## Volume per atom and density in crystals that contain phosphorus from calculations

For 14 crystals that contain phosphorus, the volume per atom and density were calculated with PBE. The calculations were done in the unnamed plane-wave code. The table shows the results. The calculations did not produce the mean atomic mass. It was worked out from the formula.

| crystal | structure | mean atomic mass (u) | volume per atom (Å³) | density (g/cm³) |
|---|---|---|---|---|
| Al4B3P | P3m1 | 21.4 | 12.14 | 2.93 |
| B2P3 | I4/mmm | 22.9 | 11.55 | 3.29 |
| GeB4P | F-43m | 24.5 | 13.09 | 3.10 |
| Sc4BP3 | P-3m1 | 35.4 | 18.12 | 3.25 |
| Al4BSbP2 | P-42m | 37.8 | 20.95 | 3.00 |
| LiGe2P3 | P6/mmm | 40.9 | 20.80 | 3.26 |
| Ge2P3 | Cmc2_1 | 47.6 | 20.91 | 3.78 |
| Ga5As2P3 | I-4m2 | 59.1 | 21.95 | 4.47 |
| Rb4P | P4/mmm | 74.6 | 60.37 | 2.05 |
| SbP | wurtzite | 76.4 | 29.02 | 4.37 |
| ReP2 | I4/mmm | 82.7 | 22.59 | 6.08 |
| In2P | P6/mmm | 86.9 | 23.94 | 6.03 |
| Sn2P | C2/m | 89.5 | 25.02 | 5.94 |
| Bi3P2 | R-3c | 137.8 | 27.88 | 8.21 |

Most crystals with a higher mean atomic mass also show a higher density. This does not have to hold for every pair. The trend does not hold for Rb4P and B2P3. Rb4P has a mean atomic mass of 74.6 u, while B2P3 has 22.9 u. However, Rb4P has a density of 2.05 g/cm³, which is lower than the 3.29 g/cm³ of B2P3. Heavier atoms would make Rb4P denser. Its atoms, however, take up more room than those of B2P3. The volumes per atom are 60.37 Å³ and 11.55 Å³. Because density is mean atomic mass divided by volume per atom, Rb4P ends up less dense. The highest density in the table belongs to Bi3P2 (8.21 g/cm³). The lowest density belongs to Rb4P (2.05 g/cm³).